**Maximum zone-centre phonon frequency without LO shift, minimum optical phonon frequency and volume per atom of crystals that contain silver**

Each row is one of 7 crystals that contain silver. The columns give the maximum zone-centre phonon frequency without LO shift, minimum optical phonon frequency and volume per atom. These are calculated values (PET-MAD-S 1.6, UPET).

| crystal | structure | max. phonon at Γ, no LO shift (cm⁻¹) | min. optical phonon at Γ (cm⁻¹) | volume per atom (Å³) |
|---|---|---|---|---|
| KAgBr2 | P4/mmm | 174.9 | −76 | 26.703 |
| InAg2Sn | P3m1 | 152.2 | −28 | 21.733 |
| Ag2HgBi | F-43m | 72.8 | 40 | 22.718 |
| Ag2SiSn | Pmn2_1 | 257.7 | 46 | 19.913 |
| Ti4Al5Ag | P4/mmm | 328.1 | 62 | 16.110 |
| Ca3Ag3AsP2 | P-6 | 250.5 | 71 | 20.405 |
| LiAg2Sn | Heusler | 266.5 | 85 | 18.087 |

Compare the volume per atom and maximum zone-centre phonon frequency without LO shift columns. Mostly, where the volume per atom is larger, the maximum zone-centre phonon frequency without LO shift is lower. The trend is not strict. For KAgBr2 the volume per atom is 26.703 Å³, for InAg2Sn it is 21.733 Å³. So KAgBr2 has the larger volume per atom. But the maximum zone-centre phonon frequency without LO shift of KAgBr2 (174.9 cm⁻¹) is higher than that of InAg2Sn (152.2 cm⁻¹).

Look at the sign of each phonon frequency. The program prints an imaginary frequency as a negative value. Such a value shows that the structure is not stable in this form.